# Formation energy and volume per atom of crystals of space group P2_1/c

For 8 crystals of space group P2_1/c, the formation energy and volume per atom were calculated with SevenNet-0+D3(BJ) using SevenNet, and the results are collected in the table below.

| crystal | formation energy (eV/atom) | volume per atom (Å³) |
|---|---|---|
| HfO2 | -3.666 | 11.38 |
| YNbO4 | -3.070 | 13.41 |
| Sc2ZnSiO6 | -2.924 | 9.76 |
| TiSnPb2O6 | -1.966 | 12.96 |
| HfSe2 | -1.255 | 22.16 |
| As2Se3 | -0.128 | 23.35 |
| ZnSnN2 | -0.025 | 14.29 |
| C5Br4 | 0.074 | 21.50 |

There is a general tendency for the formation energy to be higher where the volume per atom is larger, although the pattern is not strict. One departure from the trend involves HfSe2 and ZnSnN2. The volume per atom is 22.16 Å³ for HfSe2 and 14.29 Å³ for ZnSnN2, whereas the formation energy is -1.255 eV/atom and -0.025 eV/atom respectively, so the formation energy of HfSe2 is lower despite its larger volume per atom.